Computed minimum direct gaps of crystals of space group C2/m

We calculated the minimum direct gaps of 17 crystals of space group C2/m. The method was rVV10, and the program was VASP. The results fill the table below. The mean atomic mass is bookkeeping. It follows from the formula of each crystal.

<table>
<tr><th>crystal</th><th>mean atomic mass (u)</th><th>minimum direct gap (eV)</th></tr>
<tr><td>AlB3N4</td><td>14.43</td><td>2.751</td></tr>
<tr><td>AlBN2</td><td>16.45</td><td>2.818</td></tr>
<tr><td>B2PN</td><td>16.65</td><td>1.259</td></tr>
<tr><td>Li5TaO5</td><td>26.88</td><td>3.783</td></tr>
<tr><td>Ga2O3</td><td>37.49</td><td>1.735</td></tr>
<tr><td>RuC3Br2O3</td><td>38.32</td><td>2.063</td></tr>
<tr><td>Al2Se5</td><td>64.12</td><td>1.390</td></tr>
<tr><td>SiPb2N2Cl2</td><td>77.34</td><td>2.188</td></tr>
<tr><td>BiS2</td><td>91.03</td><td>1.221</td></tr>
<tr><td>GeSnBi4S8</td><td>91.70</td><td>0.586</td></tr>
<tr><td>SbSe2</td><td>93.23</td><td>0.560</td></tr>
<tr><td>WMoTe3S</td><td>115.77</td><td>0.953</td></tr>
<tr><td>GeSnBi4Se8</td><td>118.50</td><td>0.228</td></tr>
<tr><td>W2TeSe3</td><td>122.03</td><td>1.130</td></tr>
<tr><td>BiSe2</td><td>122.31</td><td>0.636</td></tr>
<tr><td>WMoTe4</td><td>131.70</td><td>0.933</td></tr>
<tr><td>GeSnBi4Te8</td><td>146.29</td><td>0.395</td></tr>
</table>

In most cases, the crystal with the larger minimum direct gap has the lower mean atomic mass. The tendency does not hold for SiPb2N2Cl2 and B2PN. With 2.188 eV against 1.259 eV, SiPb2N2Cl2 has the larger minimum direct gap, but with 77.34 u against 16.65 u, its mean atomic mass is higher. The series GeSnBi4S8 0.586 eV, GeSnBi4Se8 0.228 eV, GeSnBi4Te8 0.395 eV swaps one element for the next one down its group. The minimum direct gap goes up at some steps and down at others. The minimum direct gap ranges from 0.228 eV for GeSnBi4Se8 up to 3.783 eV for Li5TaO5. On average, the minimum direct gap is 2.527 eV for the 3 crystals that contain oxygen, and 1.218 eV for the others.

Calculations like these cannot tell whether every one of these crystals can actually be made. Some exist only on paper.